# Crystals that contain selenium: calculated band gap, density and shortest interatomic distance

The table lists the band gap, density and shortest interatomic distance of 12 crystals that contain selenium, calculated with PBEsol in the unnamed plane-wave code. The mean atomic mass follows from the formula alone and does not depend on the calculations.

| crystal | band gap (eV) | mean atomic mass (u) | density (g/cm³) | shortest distance (Å) |
|---|---|---|---|---|
| PtSe2 (CdI2 type) | 0.00 | 118 | 10.46 | 2.50 |
| TlSe (I4/mcm) | 0.00 | 142 | 8.56 | 2.70 |
| TaSe2 (rutile) | 0.00 | 113 | 8.30 | 2.52 |
| InMo3Se3 (P6_3/m) | 0.00 | 91 | 7.13 | 2.59 |
| ZrSeO (P4/nmm) | 0.42 | 62 | 7.06 | 2.19 |
| Mo3Se4 (R-3) | 0.00 | 86 | 6.93 | 2.52 |
| ZrSe2 (CdI2 type) | 0.00 | 83 | 6.10 | 2.65 |
| GeSe (GeS type) | 0.11 | 76 | 6.04 | 2.56 |
| Cu2ZnSnSe4 (I-42m) | 0.00 | 78 | 5.75 | 2.38 |
| GeSe2 (P2_1/c) | 0.00 | 77 | 5.58 | 2.41 |
| Ga2Se3 (Cc) | 1.08 | 75 | 5.14 | 2.34 |
| SiSe2 (Ibam) | 1.65 | 62 | 3.60 | 2.29 |

Where the shortest interatomic distance is larger, the mean atomic mass is usually higher too. Compared with PtSe2, ZrSe2 has a larger shortest interatomic distance (2.65 Å against 2.50 Å) but a lower mean atomic mass (83 u against 118 u), contrary to the trend. The largest shortest interatomic distance in the set belongs to TlSe, at 2.70 Å, while ZrSeO has the smallest shortest interatomic distance, at 2.19 Å.